Table of outward shift of the neighbours, maximum shift of a host atom and defect formation energy for point defects in crystals that contain titanium

Each row is one of 8 point defects in crystals that contain titanium. The columns hold outward shift of the neighbours, maximum shift of a host atom and defect formation energy. The values come from MACE-MPA-0 calculations run in MACE.

```
crystal     crystal structure                                                       defect  mean outward shift of neighbours (Å)  max. shift of a host atom (Å)  defect formation energy (eV)
ZrHf2TiO8               I-42m                                 Hf vacancy, cell of 23 atoms                                  0.40                          0.849                         15.86
Ba3ZrTi2O9              P-3m1                   O vacancy (next to 2 Ti), cell of 29 atoms                                  0.19                          0.190                          4.95
SrTiGeO5               P2_1/c                    O vacancy (site 4 of 5), cell of 31 atoms                                  0.13                          0.390                          4.73
Ti5P4C                   R-3m                   Ti vacancy (site 3 of 3), cell of 29 atoms                                  0.01                          0.133                          4.57
Ti3Mn8Al                 P3m1  Ti vacancy (next to 1 Al, 12 Mn and 3 Ti), cell of 35 atoms                                  0.00                          0.057                          3.91
TiPtSi                   Pnma                          Si-on-Ti antisite, cell of 24 atoms                                  0.01                          0.191                          3.28
ZrTi3N4                 Pm-3m                          Zr-on-Ti antisite, cell of 32 atoms                                  0.07                          0.067                          0.12
Ti2AlMo               Heusler                          Al-on-Mo antisite, cell of 32 atoms                                  0.02                          0.029                         −0.29
```

Crystals with a higher defect formation energy mostly have a larger maximum shift of a host atom as well. Compare the Ti vacancy in Ti5P4C with the Si-on-Ti antisite in TiPtSi. The defect formation energy of the Ti vacancy in Ti5P4C, 4.57 eV, is higher than the 3.28 eV of the Si-on-Ti antisite in TiPtSi. The maximum shift of a host atom of the Ti vacancy in Ti5P4C, 0.133 Å, is smaller than the 0.191 Å of the Si-on-Ti antisite in TiPtSi. This goes against the tendency. The 3 crystals that contain oxygen have a mean maximum shift of a host atom of 0.476 Å. The others have a mean of 0.095 Å. Only neutral defects are included. The reservoir for exchanged atoms is the pure elements.